Here we collect 9 films with (11-20) faces together with their density of states near the Fermi level, maximum atomic spin moment and work function. Every value was calculated with PBE, using SIESTA. Before these calculations, the structures were relaxed with a different method, PBEsol.

| crystal | crystal structure | film | DOS within 0.2 eV of the Fermi level (states/eV per atom) | max. spin moment of an atom (μB) | work function (eV) |
|---|---|---|---|---|---|
| MnPtSb2(11-20) | – | 8 Å, Pt at the surface | 0.573 | 2.583 | 4.805 |
| Mn2NiAuSb2(11-20) | R3m | 6.4 Å | 0.497 | 4.232 | 4.302 |
| MnSb(11-20) | NiAs type | 6.0 Å | 0.644 | 3.660 | 4.148 |
| CoRh(11-20) | R-3m | 9.1 Å | 1.440 | 2.019 | 4.115 |
| FeCu(11-20) | R-3m | 8.7 Å | 0.767 | 3.011 | 4.003 |
| CoNiCu(11-20) | P3m1 | 3.7 Å | 1.260 | 1.963 | 3.981 |
| CoAg(11-20) | R-3m | 5.3 Å | 1.141 | 1.933 | 3.977 |
| AlCo(11-20) | WC type | 4.1 Å | 1.296 | 1.190 | 3.866 |
| FeNi(11-20) | R-3m | 4.9 Å | 1.037 | 3.014 | 3.797 |

Of all the crystals in the table, Mn2NiAuSb2(11-20) has the largest maximum atomic spin moment, 4.232 μB, and AlCo(11-20) the smallest, 1.190 μB. In most of the table, the maximum atomic spin moment falls as the density of states near the Fermi level rises, so that a higher density of states near the Fermi level tends to come with a smaller maximum atomic spin moment. CoRh(11-20) and CoAg(11-20) go against this. Although CoRh(11-20) has the higher density of states near the Fermi level of the two (1.440 states/eV per atom and 1.141 states/eV per atom), its maximum atomic spin moment of 2.019 μB is larger than the 1.933 μB of CoAg(11-20). FeNi(11-20) and MnPtSb2(11-20) also go against the tendency. Although FeNi(11-20) has the higher density of states near the Fermi level (1.037 states/eV per atom compared with 0.573 states/eV per atom), its maximum atomic spin moment (3.014 μB) is larger than that of MnPtSb2(11-20) (2.583 μB). The mean maximum atomic spin moment is 1.776 μB for the 4 crystals that contain cobalt and 3.300 μB for all the others.